## Density and volume per atom for a set of crystals that contain lanthanum

The values of density and volume per atom in this table are calculated, not measured. They come from MACE-MPA-0 runs in MACE 0.3.16 for 8 crystals that contain lanthanum.

| crystal | density (g/cm³) | volume per atom (Å³) |
|---|---|---|
| La2VFeO6 (P4/mmm) | 6.438 | 12.4 |
| LiLa2RuO6 (P2_1/c) | 6.348 | 12.6 |
| LaYO3 (P2_1/m) | 6.015 | 15.2 |
| LaOF (R-3m) | 5.965 | 16.1 |
| La5Si3 (I4/mcm) | 5.828 | 27.7 |
| LaSO (Cmce) | 5.267 | 19.6 |
| LaScTa2S8 (Cm) | 4.573 | 24.3 |
| LaY3Cl12 (P-6) | 3.356 | 25.7 |

La2VFeO6 has the highest density in the table, at 6.438 g/cm³. LaY3Cl12 has the lowest, at 3.356 g/cm³. Crystals with a larger volume per atom mostly have a lower density. The tendency has exceptions. La5Si3 and LaScTa2S8 do not fit the tendency. The volume per atom is 27.7 Å³ for La5Si3 and 24.3 Å³ for LaScTa2S8. The density is 5.828 g/cm³ for La5Si3 and 4.573 g/cm³ for LaScTa2S8, so the density of La5Si3 is higher. La5Si3 is the denser of the two, even with the larger volume per atom. On average its atoms weigh 97.35 u, while those of LaScTa2S8 weigh 66.85 u. As density is mean atomic mass divided by volume per atom, the mass difference decides it.

Some of these crystals exist only on paper. The calculations do not tell which of them can be made.